# Calculated distance to the site's neighbours and maximum gap near the Fermi level of cadmium-doped crystals

For 9 cadmium-doped crystals, the distance to the site's neighbours and maximum gap near the Fermi level were calculated with PBEsol in VASP. The values are given below.

```
crystal	crystal structure	defect	mean distance to neighbours (Å)	max. gap near the Fermi level (eV)
GaAs	I-4m2	Cd-doped, −3% biaxial strain in the (001) plane, cell of 32 atoms	2.54	0.41
Ga2AsP	P3m1	Cd-doped, cell of 36 atoms	2.56	0.41
GaInP2	R3m	Cd-doped, cell of 32 atoms	2.49	0.61
CaAgPO4	Cmcm	Cd-doped, cell of 28 atoms	2.45	1.31
Lu2MgS4	spinel	Cd-doped, cell of 28 atoms	2.52	1.61
LiTa2AgO6	R3	Cd-doped, cell of 40 atoms	2.21	2.09
LiH2N	I-4	Cd-doped, cell of 32 atoms	2.30	2.45
MgH2O2	–	Cd-doped, sheet, cell of 35 atoms	2.29	2.97
MgZnSiO4	I2_12_12_1	Cd-doped, cell of 28 atoms	2.17	3.09
```

The largest distance to the site's neighbours in the table is found for Cd-doped Ga2AsP (2.56 Å), the smallest for Cd-doped MgZnSiO4 (2.17 Å). A larger distance to the site's neighbours tends to go with a smaller maximum gap near the Fermi level, though not in every case.

An exception is Cd-doped Lu2MgS4: its distance to the site's neighbours is larger than that of Cd-doped GaInP2 (2.52 Å against 2.49 Å), yet its maximum gap near the Fermi level is larger (1.61 eV against 0.61 eV). The 3 crystals that contain gallium have a mean distance to the site's neighbours of 2.53 Å, the others one of 2.32 Å.